# Crystals of space group Amm2: volume per atom, bulk modulus, maximum zone-centre phonon frequency without LO shift and Poisson's ratio

7 crystals of space group Amm2, each with its volume per atom, bulk modulus, maximum zone-centre phonon frequency without LO shift and Poisson's ratio. The numbers come from my MACE-MPA-0 calculations in MACE 0.3.16.

| crystal | volume per atom (Å³) | bulk modulus (GPa) | max. phonon at Γ, no LO shift (cm⁻¹) | Poisson's ratio |
|---|---|---|---|---|
| ZrSiPb2O6 | 14.1 | 80.6 | 857 | 0.31 |
| Co3PtSi4 | 12.0 | 165.0 | 368 | 0.32 |
| TaRuW | 16.0 | 266.1 | 174 | 0.37 |
| Co2Cu3AgSn2 | 14.6 | 111.1 | 204 | 0.34 |
| Ta3W2N5 | 10.4 | 413.0 | 492 | 0.34 |
| PtWMoSi3 | 14.3 | 234.2 | 303 | 0.35 |
| CaTi2SnO6 | 13.5 | 77.3 | 795 | 0.26 |

The volume per atom and the maximum zone-centre phonon frequency without LO shift tend to move in opposite directions here. One exception: ZrSiPb2O6 has a larger volume per atom than Co3PtSi4, 14.1 Å³ against 12.0 Å³, but its maximum zone-centre phonon frequency without LO shift is higher, 857 cm⁻¹ against 368 cm⁻¹. For ZrSiPb2O6 and PtWMoSi3 the volume per atom is almost equal (14.1 Å³, 14.3 Å³). Their maximum zone-centre phonon frequencies without LO shift differ clearly, 857 cm⁻¹ and 303 cm⁻¹. The volume per atom is largest for TaRuW, with 16.0 Å³, and smallest for Ta3W2N5, with 10.4 Å³.